Listed here are 11 crystals of space group P-1 that contain oxygen with their bulk modulus and formation energy. I obtained every value from MACE-MPA-0+D3(BJ) calculations run in MACE.

| crystal | bulk modulus (GPa) | formation energy (eV/atom) |
|---|---|---|
| Ga2Ge4O11 | 40.63 | -1.85 |
| RbBH8O7 | 21.00 | -1.43 |
| Hf2SiGeO8 | 214.92 | -2.99 |
| LiBH8O7 | 33.93 | -1.44 |
| La4Sc3InO12 | 159.38 | -3.54 |
| Na2CaZrO4 | 89.15 | -2.86 |
| KBH8O7 | 21.02 | -1.43 |
| Al2Ge4O11 | 46.87 | -2.21 |
| Na2ZnSnO4 | 102.21 | -1.86 |
| Ba2Sr2ZrHf3O12 | 157.81 | -3.58 |
| In2Ge4O11 | 42.30 | -1.68 |

Hf2SiGeO8 has the highest bulk modulus in the table, at 214.92 GPa, and RbBH8O7 the lowest, at 21.00 GPa. On the whole, the formation energy falls as the bulk modulus rises, though not for every pair. Hf2SiGeO8 and Ba2Sr2ZrHf3O12 go against this: Hf2SiGeO8 has the higher bulk modulus of the two (214.92 GPa against 157.81 GPa), yet its formation energy is higher (-2.99 eV/atom against -3.58 eV/atom). Down the group, the bulk modulus shows no steady trend: Al2Ge4O11 46.87 GPa, Ga2Ge4O11 40.63 GPa, In2Ge4O11 42.30 GPa.